### Density of states near the Fermi level, change in volume per atom and distance to the site's neighbours for a set of point defects in crystals that contain nitrogen

This table summarises the density of states near the Fermi level, change in volume per atom and distance to the site's neighbours of 14 point defects in crystals that contain nitrogen. The values are not measured but were calculated with PBEsol in Quantum ESPRESSO 7.5.

| crystal | crystal structure | defect | DOS within 0.4 eV of the Fermi level (states/eV per atom) | change in volume (%) | mean distance to neighbours (Å) |
|---|---|---|---|---|---|
| Zr4TiCN4 | Immm | 25% O | 0.393 | 0.280 | 2.300 |
| ZrHf3CN3 | R3m | B-doped, cell of 32 atoms | 0.270 | 0.727 | 2.289 |
| Ti2NbMoN4 | P-3m1 | W-doped, cell of 32 atoms | 0.566 | 0.117 | 2.161 |
| NbW2CN2 | Amm2 | 25% O | 0.399 | 1.148 | 2.239 |
| Nb2W3C2N3 | P3m1 | 25% Hf | 0.283 | 0.897 | 2.330 |
| MoN | P6_3/mmc | Ti-doped, cell of 32 atoms | 0.382 | -0.442 | 2.116 |
| Hf2TiCN2 | I4mm | W-doped, cell of 30 atoms | 0.304 | 0.151 | 2.238 |
| Ti2AlN | P6_3/mmc | 25% Zn | 0.446 | -0.294 | 2.874 |
| HfTi2N3 | I4/mmm | Pb-doped, cell of 30 atoms | 0.388 | 3.494 | 2.349 |
| WN | WC type | Ru-doped, cell of 36 atoms | 0.445 | 0.359 | 2.336 |
| Zr3N2 | R-3c | O-doped, cell of 30 atoms | 0.440 | -0.088 | 2.286 |
| Ti3CN2 | P-3m1 | 16.7% Mo | 0.364 | 0.743 | 2.161 |
| Hf5C2N3 | C2/m | 20% W | 0.279 | -3.155 | 2.240 |
| HfTiN2 | P4/mmm | 6.25% P | 0.392 | 3.389 | 2.374 |

Within this set of crystals, the distance to the site's neighbours does not appear to depend on the density of states near the Fermi level in any systematic way. At the extremes of the table are W-doped Ti2NbMoN4, whose density of states near the Fermi level of 0.566 states/eV per atom is the highest density of states near the Fermi level listed, and B-doped ZrHf3CN3, whose density of states near the Fermi level of 0.270 states/eV per atom is the lowest density of states near the Fermi level. The mean density of states near the Fermi level is 0.327 states/eV per atom among the 7 crystals that contain carbon and 0.437 states/eV per atom among those that do not. Ti2AlN with 25% Zn and O-doped Zr3N2 have nearly the same density of states near the Fermi level, 0.446 states/eV per atom and 0.440 states/eV per atom, yet clearly different values of distance to the site's neighbours, 2.874 Å and 2.286 Å.